Here are 15 crystals of space group P2/m. We calculated their net spin moment per atom, degree of spin polarisation near the Fermi level, density of states near the Fermi level and volume per atom with PBEsol, using VASP.

```
crystal,net moment per atom (μB),degree of spin polarisation (%),DOS within 0.2 eV of the Fermi level (states/eV per atom),volume per atom (Å³)
MnFeB8,0.05,10,0.19,7.1
Li2TiNiS4,0.05,23,0.50,15.2
MnMoB8,0.06,18,0.15,7.8
MnCr3Se4,0.09,17,0.75,16.5
LiScVS4,0.14,92,0.54,17.6
NiCu,0.16,46,0.96,10.8
MnCoSb4,0.31,36,0.49,20.2
AlCo2Ag3,0.32,63,1.04,14.1
Fe3WSb4,0.37,48,0.80,17.8
Ni5Pd3,0.56,76,1.60,12.1
Co4PdPt2Rh,1.10,59,1.11,12.8
FeNi3,1.11,70,1.11,10.6
Co3Ni,1.37,64,0.84,10.3
Fe5Ni3Pt2,1.59,38,0.66,11.9
MnFe2Co,1.86,21,1.37,10.8
```

Now group them. Crystals that contain iron: 5 of them, mean net spin moment per atom 1.00 μB. All the others: mean net spin moment per atom 0.42 μB. Put the density of states near the Fermi level next to the net spin moment per atom. Mostly, when one goes up, so does the other. The trend isn't perfect. Compare AlCo2Ag3 with Fe5Ni3Pt2. Density of states near the Fermi level: 1.04 states/eV per atom and 0.66 states/eV per atom. Net spin moment per atom: 0.32 μB and 1.59 μB. So AlCo2Ag3 has the higher density of states near the Fermi level, but its net spin moment per atom is smaller.